## Formation energy, Poisson's ratio, lattice parameter b and lattice parameter a of crystals of space group P2/m that contain nitrogen

For 8 crystals of space group P2/m that contain nitrogen, the formation energy, Poisson's ratio, lattice parameter b and lattice parameter a were calculated with SevenNet-l3i5 in SevenNet and collected in the table below.

| crystal | formation energy (eV/atom) | Poisson's ratio | b (Å) | a (Å) |
|---|---|---|---|---|
| TiMo3N4 | -0.709 | 0.3296 | 2.86 | 4.97 |
| HfWMo2N4 | -0.619 | 0.3316 | 2.89 | 5.01 |
| YAl2InN4 | -0.824 | 0.3032 | 3.16 | 5.36 |
| YScAl2N4 | -1.354 | 0.3450 | 3.13 | 5.38 |
| YSc4GaN6 | -1.544 | 0.2492 | 3.22 | 5.58 |
| Sc2AlIn3N6 | -0.636 | 0.2859 | 3.22 | 5.58 |
| Zr6HfTiN8 | -1.718 | 0.2837 | 3.22 | 5.59 |
| ZrHfCN | -1.404 | 0.2602 | 3.27 | 5.68 |

The table showed a tendency for crystals of higher Poisson's ratio to have a smaller lattice parameter b. Not every crystal followed this tendency. YScAl2N4, with a Poisson's ratio of 0.3450, had a higher Poisson's ratio than TiMo3N4 (0.3296), yet its lattice parameter b of 3.13 Å was larger than the 2.86 Å of TiMo3N4. YScAl2N4 showed the highest Poisson's ratio in the table (0.3450), while the lowest Poisson's ratio, 0.2492, was found for YSc4GaN6.